# Calculated density of states near the Fermi level and formation energy of crystals of space group C2/m that contain ruthenium

Calculations with PBEsol, carried out in Quantum ESPRESSO, give the density of states near the Fermi level and formation energy of the 11 crystals of space group C2/m that contain ruthenium listed below.

| crystal | DOS within 0.2 eV of the Fermi level (states/eV per atom) | formation energy (eV/atom) |
|---|---|---|
| Cu3Ru | 0.540 | 0.2014 |
| Ni2CuRu2 | 1.157 | 0.1430 |
| Co4Ru | 1.472 | 0.1368 |
| CoRu3 | 1.047 | 0.0866 |
| Rh5Ru | 1.117 | 0.0051 |
| Al4CuRu | 0.223 | -0.3603 |
| Al6CuRu2 | 0.212 | -0.4679 |
| Ta4Ru2N3 | 0.596 | -0.6986 |
| Sr2RuSnO6 | 0.488 | -2.0583 |
| Ca2ScRuO6 | 0.157 | -2.5688 |
| Sr2HfRuO6 | 0.265 | -2.6765 |

- Of all the entries, Cu3Ru reaches the highest formation energy and Sr2HfRuO6 the lowest formation energy, at 0.2014 eV/atom and -2.6765 eV/atom respectively.
- A tendency can be seen for the density of states near the Fermi level to be higher in crystals whose formation energy is higher.
- Compared with Rh5Ru, Cu3Ru has the higher formation energy (0.2014 eV/atom against 0.0051 eV/atom). Even so, its density of states near the Fermi level is lower: 0.540 states/eV per atom against 1.117 states/eV per atom.
- Taken on their own, the 3 crystals that contain oxygen give a mean formation energy of -2.4345 eV/atom, against -0.1192 eV/atom for the rest.